For 11 crystals that contain nitrogen, the formation energy, estimated Vickers hardness and Debye temperature were obtained from MACE-MPA-0 calculations carried out in MACE, and the results are compiled below.

```
crystal            formation energy (eV/atom)  estimated Vickers hardness (GPa)  elastic Debye temperature (K)
In4PN3 (P-43m)                         0.0644                               5.6                          314.7
AlGaB2N4 (Cm)                         −0.7604                              19.7                          895.6
Al3AsPN (P3m1)                        −0.5718                               5.1                          420.3
GaIn5AsN5 (Cm)                         0.0303                               5.9                          321.4
Al8As4P3N (R3m)                       −0.5356                               5.1                          400.6
Al5InP4N2 (Pm)                        −0.6011                               6.4                          469.3
Al3P2N (P3m1)                         −0.6467                               5.9                          509.6
AlGa3P2N2 (Cm)                        −0.3863                               6.2                          410.0
AlIn3Sb3N (P3m1)                       0.1229                               0.8                          110.0
Al3Ga3As5N (Pmm2)                     −0.3128                               4.6                          315.5
In3AsPN (Cm)                          −0.0090                               3.7                          248.3
```

As a general tendency, crystals whose Debye temperature is higher have a lower formation energy. One counterexample is found in In4PN3, whose Debye temperature is higher than that of In3AsPN (314.7 K against 248.3 K) while its formation energy is higher (0.0644 eV/atom against −0.0090 eV/atom).

A close match in Debye temperature between In4PN3 (314.7 K) and Al3Ga3As5N (315.5 K) is not reflected in the formation energy, which amounts to 0.0644 eV/atom and −0.3128 eV/atom, respectively. Averaged over the 8 crystals that contain aluminium, the formation energy amounts to −0.4615 eV/atom. The average over the rest of the table is 0.0286 eV/atom.